Lattice parameter a and band gap for a set of crystals of space group P-43m that contain nitrogen

The table below lists the lattice parameter a and band gap of 10 crystals of space group P-43m that contain nitrogen. All values were calculated with LDA in CP2K.

| crystal | a (Å) | band gap (eV) |
|---|---|---|
| Ni4N | 3.68 | 0.0 |
| B4PN3 | 3.85 | 1.7 |
| ScAl3N4 | 4.46 | 3.2 |
| B4As3N | 4.46 | 0.4 |
| Al4PN3 | 4.61 | 0.0 |
| Al4AsN3 | 4.66 | 0.0 |
| Ga4PN3 | 4.72 | 0.0 |
| Sc3GaN4 | 4.73 | 2.0 |
| Ga4AsN3 | 4.77 | 0.0 |
| ScIn3N4 | 4.92 | 1.2 |

A mean band gap of 2.1 eV is found for the 3 crystals that contain scandium, against 0.3 eV for the remaining ones. In this table the band gap and the lattice parameter a show no clear relation to each other.